For 6 crystals that contain zinc, the table shows density, minimum direct gap and mean nearest-neighbour distance. These are results of revPBE+D3 calculations run in GPAW. The column of mean atomic mass needs no calculation, only the formula.

```
crystal   structure  density (g/cm³)  minimum direct gap (eV)  mean nearest-neighbour distance (Å)  mean atomic mass (u)
Zn4SeS3        P3m1              4.5                    1.835                                2.335                 54.58
MgZnCdO3       P3m1              5.0                    0.617                                2.020                 41.68
ZnS        wurtzite              4.2                    2.406                                2.320                 48.72
Zn2SeS         P3m1              4.8                    1.721                                2.350                 60.45
ZnSnO2         P4mm              5.4                    1.671                                2.089                 54.02
ZnTe       wurtzite              5.7                    1.446                                2.633                 96.49
```

The smallest minimum direct gap is that of MgZnCdO3, 0.617 eV. The largest is that of ZnS, 2.406 eV. As a rule, though with exceptions, a crystal with a larger minimum direct gap here has a lower density.

ZnSnO2 and MgZnCdO3 are an exception. The minimum direct gap of ZnSnO2, 1.671 eV, exceeds that of MgZnCdO3, 0.617 eV, yet the density of ZnSnO2 is higher: 5.4 g/cm³ against 5.0 g/cm³. Among the crystals, the 3 that contain sulfur average 1.987 eV in minimum direct gap. The others average 1.245 eV.